Density of states near the Fermi level and Fermi velocity for a set of crystals of four elements

The density of states near the Fermi level and Fermi velocity of 15 crystals of four elements are collected here. Each value is the result of a calculation with PBEsol in FLEUR.

```
crystal   structure  DOS within 0.2 eV of the Fermi level (states/eV per atom)  mean Fermi velocity (×10⁵ m/s)
ErYCdHg       F-43m                                                      4.605                           0.713
TaCrCN         P3m1                                                      0.474                           2.827
TiCuAgW        P4mm                                                      0.848                           3.061
TaAlNiRu       P4mm                                                      0.872                           3.137
CoCuAuSn       P3m1                                                      0.638                           3.432
TaVSiC          R3m                                                      0.893                           3.523
ZrGeSnC        P3m1                                                      0.531                           3.551
TiAlCuAg       P4mm                                                      0.691                           3.626
CrMoCN         P3m1                                                      0.482                           4.221
NbVCN        P4/mmm                                                      0.553                           5.288
InAgTeS         R3m                                                      0.377                           5.299
AlAgTeS         R3m                                                      0.224                           5.471
GaAgTeS         R3m                                                      0.385                           5.971
TiWCN           R3m                                                      0.331                           6.304
LiInAgPd      F-43m                                                      0.327                          10.621
```

At one end of the Fermi velocity column stands LiInAgPd with 10.621 ×10⁵ m/s. At the other end stands ErYCdHg with 0.713 ×10⁵ m/s. As a rule here, the Fermi velocity is lower in crystals whose density of states near the Fermi level is higher. Not every crystal fits. TiAlCuAg has the higher density of states near the Fermi level (0.691 states/eV per atom, against 0.474 states/eV per atom for TaCrCN) but the higher Fermi velocity (3.626 ×10⁵ m/s, against 2.827 ×10⁵ m/s). Of the crystals listed, 6 contain silver. Their mean Fermi velocity is 5.675 ×10⁵ m/s, while the remaining crystals average 3.666 ×10⁵ m/s.